The following table summarizes calculated substitution energy, distance to the site's neighbours and change in volume per atom for 14 point defects in crystals that contain phosphorus. The calculations employed PBE as implemented in VASP.

| crystal | crystal structure | defect | substitution energy (eV) | mean distance to neighbours (Å) | change in volume (%) |
|---|---|---|---|---|---|
| Lu4P2S3 | P-6m2 | Ge-doped, cell of 27 atoms | 1.135 | 3.121 | 1.265 |
| In2PTe | R-3m | Se-doped, cell of 28 atoms | -0.874 | 2.954 | 1.446 |
| Al2AsP | P3m1 | Te-doped, +1.2% biaxial strain in the (0001) plane, cell of 36 atoms | 1.506 | 2.710 | 0.408 |
| In4SbAsP2 | R3m | Ge-doped, cell of 32 atoms | 1.107 | 2.595 | -0.562 |
| Ta3NbAs3P | C2 | W-doped, cell of 32 atoms | 1.607 | 2.589 | -0.527 |
| AlInSbP | R3m | S-doped, cell of 28 atoms | -1.013 | 2.588 | -2.143 |
| Ti2AlPt2P | R3m | Ir-doped, cell of 24 atoms | 0.277 | 2.541 | -0.325 |
| Al2SbP | Ima2 | Ge-doped, cell of 32 atoms | 1.421 | 2.508 | 0.798 |
| Ga3SbP2 | P3m1 | Ge-doped, cell of 36 atoms | 1.006 | 2.459 | 0.226 |
| AlGa2SbP2 | P3m1 | Ge-doped, cell of 24 atoms | 0.987 | 2.443 | 0.315 |
| GaIn2P3 | P3m1 | Ge-doped, cell of 24 atoms | 0.935 | 2.434 | -0.717 |
| InBP2 | P-4m2 | Al-doped, cell of 32 atoms | -1.984 | 2.419 | 3.373 |
| CoP3 | Im-3 | Ni-doped, cell of 32 atoms | 0.995 | 2.265 | 0.516 |
| Al3Ga3PN5 | P3m1 | Ge-doped, cell of 36 atoms | 2.442 | 1.941 | 0.898 |

Of all entries, Ge-doped Lu4P2S3 shows the largest distance to the site's neighbours, 3.121 Å, whereas the distance to the site's neighbours of Ge-doped Al3Ga3PN5, 1.941 Å, is the smallest. No consistent trend connects the distance to the site's neighbours with the substitution energy in the present data. Averaged over the 4 crystals that contain gallium, the distance to the site's neighbours is 2.319 Å. The other crystals average 2.629 Å. Ge-doped AlGa2SbP2 and Al-doped InBP2 are almost identical in distance to the site's neighbours, with 2.443 Å and 2.419 Å, but differ markedly in substitution energy: 0.987 eV against -1.984 eV.

The energies listed correspond to neutral defects, with the pure elements serving as the reservoir for exchanged atoms.